# Calculated surface energy and band gap of films that contain magnesium

Here we have 17 films that contain magnesium. For each one, the surface energy and band gap were calculated with PBE in SIESTA 5.4.2.

```
crystal            crystal structure    film  surface energy (J/m²)  band gap (eV)
MgHg4S5(11-20)                   R3m   4.2 Å                  0.259          1.882
MgZnO2(11-20)                    R3m   4.9 Å                  1.289          2.145
MgZnCdO3(11-20)                 P3m1   6.3 Å                  1.573          1.035
MgZnCd2Te4(010)                   Cm   9.2 Å                  0.266          1.873
Mg2PdPt(010)                    C2/m   9.0 Å                  1.174          0.000
MgZn3Te2S2(11-20)               P3m1   8.3 Å                  0.271          2.187
MgZn2O3(010)                    Imm2  14.7 Å                  1.128          1.696
MgSiO3(100)                     C2/m  20.8 Å                  1.167          3.044
MgRh(110)                  CsCl type   8.8 Å                  1.629          0.000
Mg3Zn2O5(110)                 I4/mmm   4.3 Å                  0.910          2.321
Mg2SeS(11-20)                   P3m1  10.4 Å                  0.512          3.150
MgTi2O5(001)                    Cmcm   5.1 Å                  1.242          2.682
Mg2CdO3(110)                  I4/mmm   8.9 Å                  0.675          1.399
MgTa2O6(001)                P4_2/mnm   9.3 Å                  1.898          2.614
MgBe3O4(11-20)                  P3m1   5.7 Å                  0.955          4.341
MgZn(001)                       C2/m   9.2 Å                  0.963          0.000
Li2MgZnAg4(10-10)               R-3m   5.3 Å                  1.010          0.000
```

Now compare the band gap with the surface energy. In this table there is no clear relation between them. Look at the 3 crystals that contain sulfur. On average their surface energy is 0.347 J/m². For the rest it is 1.134 J/m². MgTa2O6(001) has the highest surface energy here, 1.898 J/m². MgHg4S5(11-20) has the lowest, 0.259 J/m². Take MgZnO2(11-20) and MgZn3Te2S2(11-20). The band gap barely differs, 2.145 eV versus 2.187 eV. The surface energy does differ, 1.289 J/m² versus 0.271 J/m².